Crystals of space group Pm that contain carbon and their band gaps

The numbers below are calculated, not measured. They give band gaps for 8 crystals of space group Pm that contain carbon, from HSE06 runs in VASP 6.6.1. All crystal structures come from an earlier relaxation with r2SCAN. The mean atomic mass isn't a calculated result. It follows from the formula.

```
crystal,mean atomic mass (u),band gap (eV)
SiC3N4,15,2.6
Al3GaC3,27,2.0
Si3CN4,19,2.0
Al3Ga5C6,36,1.5
AlGa7C6,42,1.3
Ga5Tl3C6,74,0.0
Ga2In3Tl3C6,84,0.0
In3Tl5C6,103,0.0
```

There is a rough inverse trend. A higher mean atomic mass mostly comes with a smaller band gap. Group the crystals by whether they contain thallium. The 3 that do have a mean band gap of 0.0 eV. The others come to 1.9 eV.